**Results for crystals with the bcc structure: Fermi velocity, density of states near the Fermi level and volume per atom**

Each of the 8 crystals with the bcc structure in the table has its Fermi velocity, density of states near the Fermi level and volume per atom listed, as calculated with r2SCAN+D3(BJ) in VASP.

```json
[
  {"crystal": "Al", "mean Fermi velocity (×10⁵ m/s)": 16.72, "DOS within 0.2 eV of the Fermi level (states/eV per atom)": 0.38, "volume per atom (Å³)": 15.8},
  {"crystal": "Sb", "mean Fermi velocity (×10⁵ m/s)": 15.10, "DOS within 0.2 eV of the Fermi level (states/eV per atom)": 0.58, "volume per atom (Å³)": 26.2},
  {"crystal": "Ag", "mean Fermi velocity (×10⁵ m/s)": 14.44, "DOS within 0.2 eV of the Fermi level (states/eV per atom)": 0.27, "volume per atom (Å³)": 17.0},
  {"crystal": "Bi", "mean Fermi velocity (×10⁵ m/s)": 14.12, "DOS within 0.2 eV of the Fermi level (states/eV per atom)": 0.62, "volume per atom (Å³)": 30.3},
  {"crystal": "Pb", "mean Fermi velocity (×10⁵ m/s)": 13.92, "DOS within 0.2 eV of the Fermi level (states/eV per atom)": 0.56, "volume per atom (Å³)": 30.2},
  {"crystal": "Li", "mean Fermi velocity (×10⁵ m/s)": 9.16, "DOS within 0.2 eV of the Fermi level (states/eV per atom)": 0.44, "volume per atom (Å³)": 20.3},
  {"crystal": "K", "mean Fermi velocity (×10⁵ m/s)": 9.02, "DOS within 0.2 eV of the Fermi level (states/eV per atom)": 0.69, "volume per atom (Å³)": 74.1},
  {"crystal": "Ca", "mean Fermi velocity (×10⁵ m/s)": 4.15, "DOS within 0.2 eV of the Fermi level (states/eV per atom)": 1.42, "volume per atom (Å³)": 42.5}
]
```

The largest volume per atom in the table belongs to K, at 74.1 Å³. At the other end is Al, with 15.8 Å³. There is a tendency for the density of states near the Fermi level to be higher in crystals whose volume per atom is larger. Compare Ag with Al. With 17.0 Å³, Ag has a larger volume per atom than Al (15.8 Å³), and still its density of states near the Fermi level of 0.27 states/eV per atom is lower than that of Al, which is 0.38 states/eV per atom.